Here we list density and volume per atom for 6 crystals that contain titanium. The calculations used PBEsol+D3(BJ) and were run in Quantum ESPRESSO. The mean atomic mass is given by the formula of each crystal. It is not a result of the calculations.

```
crystal  structure  mean atomic mass (u)  density (g/cm³)  volume per atom (Å³)
TiNi     CsCl type                  53.3              7.0                 12.70
TiPd        P4/mmm                  77.1              8.8                 14.54
TiMo          Cmmm                  71.9              8.0                 14.92
TiAl3       I4/mmm                  32.2              3.6                 15.04
TiAu     CsCl type                 122.4             12.6                 16.16
TiAs     NiAs type                  61.4              6.2                 16.56
```

The density does not follow the volume per atom in any clear way in these data. Density equals mean atomic mass over volume per atom. If the mass is in u and the volume in Å³, the factor 1.6605 gives g/cm³.